Table of calculated elastic constant C11, Fermi velocity and volume per atom: crystals that contain chromium

The following table gives the elastic constant C11, Fermi velocity and volume per atom of 7 crystals that contain chromium, as calculated in the unnamed plane-wave code with PBEsol.

```
crystal   structure  C11 (GPa)  mean Fermi velocity (×10⁵ m/s)  volume per atom (Å³)
TiCrCN       P4/mmm      473.7                             3.0                   8.9
CrFeCoGe      F-43m      267.7                             1.4                  11.2
Cr2Al        I4/mmm      363.9                             2.7                  12.2
TaCrC2       P4/mmm      554.3                             3.1                  10.0
TaCrC2         R-3m      528.8                             3.9                   9.7
ZrCrN2       P4/mmm      470.7                             5.8                  10.5
ZrCrN2        P-3m1      379.5                             2.9                  10.4
```

The largest volume per atom in the table belongs to Cr2Al (12.2 Å³), and the smallest belongs to TiCrCN (8.9 Å³). The volume per atom and the elastic constant C11 mostly move in opposite directions. A crystal with a larger volume per atom usually has a lower elastic constant C11. Comparing TaCrC2 (P4/mmm) with TiCrCN shows an exception. The volume per atom of TaCrC2 (P4/mmm) is larger (10.0 Å³ against 8.9 Å³), while its elastic constant C11 is higher (554.3 GPa against 473.7 GPa). Taking the 3 crystals that contain carbon as one group, their mean volume per atom is 9.5 Å³. The remaining crystals have a mean of 11.1 Å³.